## Band gaps for a set of crystals that contain gallium

For 18 crystals that contain gallium, the table gives the band gaps as calculated with r2SCAN in VASP. The crystal structures had been relaxed with PBE+D3(BJ) beforehand. Mean atomic masses are obtained from the formulas, independently of any calculation.

```
crystal       structure  band gap (eV)  mean atomic mass (u)
Ga2B3AsN4           R3m          0.000                 30.28
GaGeSnSb3S8          Pm          0.000                 63.06
Ga2PN             P-6m2          0.000                 46.11
GaIn2Te4           P3m1          0.000                115.68
GaInO2              R3m          0.000                 54.14
GaInTe2             R3m          0.288                109.94
Ga4PN3             Pmm2          0.307                 43.99
Ga2In2TeSeS2       P31m          0.310                 79.97
Zn2Ga2S5          P-3m1          0.345                 47.83
GaIn3Te2Se2        P3m1          0.544                103.42
Ga4TeSeS2           R3m          0.740                 68.70
GaInSe2             R3m          0.748                 85.62
Ga4Te2SeS            Pm          0.749                 80.64
Ga4TeSe3           P2/m          0.889                 80.43
GaInSeS           P-6m2          1.028                 73.89
GaB5P2N4             Cm          1.030                 20.15
GaInS2              R3m          1.377                 62.17
Al2GaN3           P-3m1          2.857                 27.62
```

In this table, the band gap and the mean atomic mass show no clear relation. With band gap values of 1.028 eV and 1.030 eV, GaInSeS and GaB5P2N4 are nearly alike in this respect, yet their mean atomic mass is 73.89 u and 20.15 u, respectively. The band gap neither rises nor falls steadily along GaInO2 0.000 eV, GaInS2 1.377 eV, GaInSe2 0.748 eV, GaInTe2 0.288 eV, where only one element changes down a group. Calculations of this kind do not show whether all of these crystals can be made. Some of them exist only on paper.